**Table of shear modulus and density for crystals that contain iron**

Here we look at 10 crystals that contain iron. Their shear modulus and density were calculated with SevenNet-l3i5 in SevenNet and are given in the table.

```
crystal              shear modulus (GPa)  density (g/cm³)
Fe3Ni8Au (Pmmm)                    66.70            9.857
Fe2CoCu (Pmmm)                     57.24            8.177
FeNi2Pt (Pmm2)                     72.18           12.267
RbBaFe4As4 (Cmmm)                  28.31            6.102
MnFe5Co (Cm)                       58.13            8.192
AlFe2Mo (Heusler)                  53.29            7.766
Fe2Re (P6_3/mmc)                  126.38           14.020
VFeCu2Sb2 (P4mm)                   25.67            8.125
Mn2Fe2Ni11Pd (Amm2)                68.68            8.834
CdFe5O8 (F-43m)                    40.70            5.164
```

The shear modulus and the density mostly rise together here. CdFe5O8 and VFeCu2Sb2 go against this. Although CdFe5O8 has the higher shear modulus of the two, 40.70 GPa against 25.67 GPa, its density is lower, 5.164 g/cm³ against 8.125 g/cm³. Fe2Re has the highest density here, 14.020 g/cm³, while CdFe5O8 has the lowest density, 5.164 g/cm³.